The table lists effective electron mass and band gap for 9 crystals that contain magnesium, all calculated at the PBE+D3 level with CP2K. Before these calculations, all structures had been relaxed using PBEsol.

| crystal | electron mass (mₑ) | band gap (eV) |
|---|---|---|
| Mg2AlTlCl8 (Cmmm) | 0.64 | 3.2 |
| MgZn5O6 (P31m) | 0.19 | 1.2 |
| MgZn4CdSe6 (C2) | 0.11 | 1.3 |
| Mg2ZnCdO4 (Cm) | 0.21 | 0.8 |
| MgZnSi2N4 (P2_1) | 0.36 | 3.8 |
| MgZn2Cd2O5 (Cm) | 0.12 | 0.5 |
| MgZnO2 (C2/m) | 0.27 | 2.1 |
| Mg4Si3GeN8 (P1) | 0.33 | 3.8 |
| MgZn3CdO5 (Cm) | 0.15 | 0.7 |

- A larger band gap tends to come with a larger effective electron mass in this set.
- MgZn4CdSe6 and Mg2ZnCdO4 go against this: MgZn4CdSe6 has the larger band gap (1.3 eV against 0.8 eV), yet its effective electron mass is smaller, 0.11 mₑ against 0.21 mₑ.
- The 4 crystals that contain cadmium have a mean band gap of 0.8 eV. The others average 2.8 eV.

Whether each crystal can actually be made is not settled by these calculations. Some are only on paper.